**Calculated volume per atom, Young's modulus and Poisson's ratio of crystals of space group P-43m that contain nitrogen**

This table collects calculated volume per atom, Young's modulus and Poisson's ratio for 11 crystals of space group P-43m that contain nitrogen, obtained with r2SCAN in VASP.

```
crystal  volume per atom (Å³)  Young's modulus (GPa)  Poisson's ratio
B4PN3                    7.34                  629.3           0.1403
GaB3N4                   7.18                  587.5           0.1935
InB3N4                   8.07                  375.9           0.2760
Ga3BN4                   9.83                  363.3           0.2374
Ga3AlN4                 11.18                  290.6           0.2585
Al3InN4                 11.56                  267.3           0.2672
Al4PN3                  12.57                  243.1           0.2519
Ga4PN3                  13.41                  229.9           0.2527
AlIn3N4                 14.15                  179.8           0.3078
In4PN3                  17.87                  119.0           0.3243
In4As3N                 24.72                   77.2           0.3161
```

- The volume per atom ranges from 7.18 Å³ for GaB3N4 to 24.72 Å³ for In4As3N.
- The Young's modulus generally runs against the volume per atom: a larger volume per atom mostly comes with a lower Young's modulus.
- The tendency does not hold for B4PN3 and GaB3N4. With 7.34 Å³ against 7.18 Å³, B4PN3 leads in volume per atom, while its Young's modulus of 629.3 GPa is higher than the 587.5 GPa of GaB3N4.